Minimum direct gap, mean nearest-neighbour distance and surface energy of films with (110) faces

This table covers 15 films with (110) faces. The columns give minimum direct gap, mean nearest-neighbour distance and surface energy, calculated with LDA in GPAW 26.7.0.

```
crystal          crystal structure    film  minimum direct gap (eV)  mean nearest-neighbour distance (Å)  surface energy (J/m²)
RbKCl2(110)                 P4/mmm  12.5 Å                      4.8                               3.0650                   0.16
BaS(110)                 rock salt  17.8 Å                      1.6                               3.0597                   0.80
SnPb2TeSe2(110)             I4/mmm   9.2 Å                      0.2                               2.9464                   0.36
K2Se3(110)                  Cmc2_1  12.0 Å                      0.9                               2.7094                   0.30
CdSe(110)                rock salt   4.0 Å                      0.7                               2.5604                   0.51
InCuTe2(110)                 I-42d   6.5 Å                      0.6                               2.5372                   0.45
AlAs(110)              zinc blende   8.0 Å                      1.6                               2.4180                   0.89
SrF2(110)                 fluorite  12.0 Å                      5.8                               2.4082                   0.71
AlP(110)               zinc blende   7.7 Å                      1.7                               2.3196                   1.08
CdF2(110)                 fluorite   7.5 Å                      3.2                               2.2379                   0.74
Sc2InN3(110)                I4/mmm   6.7 Å                      1.4                               2.1780                   1.27
InAlN2(110)                  I-42d   6.6 Å                      1.4                               1.8861                   2.10
ZrSiO4(110)               I4_1/amd   4.6 Å                      4.1                               1.7221                   1.52
CuPN2(110)                   I-42d   9.3 Å                      1.8                               1.7057                   1.96
SiO2(110)                      I-4  12.3 Å                      3.8                               1.6002                   1.84
```

The mean nearest-neighbour distance is largest for RbKCl2(110) (3.0650 Å) and smallest for SiO2(110) (1.6002 Å). Sorted by mean nearest-neighbour distance, the crystals show a mostly falling surface energy. A crystal with a larger mean nearest-neighbour distance usually has a lower surface energy. Compare BaS(110) and InCuTe2(110). For BaS(110), the mean nearest-neighbour distance is 3.0597 Å, for InCuTe2(110) it is 2.5372 Å. So the mean nearest-neighbour distance of BaS(110) is larger. But the surface energy of BaS(110), 0.80 J/m², is higher than that of InCuTe2(110), 0.45 J/m². AlAs(110) and CdF2(110) form a further exception. AlAs(110) has the larger mean nearest-neighbour distance (2.4180 Å, with 2.2379 Å for CdF2(110)). Its surface energy is nevertheless higher (0.89 J/m², with 0.74 J/m² for CdF2(110)).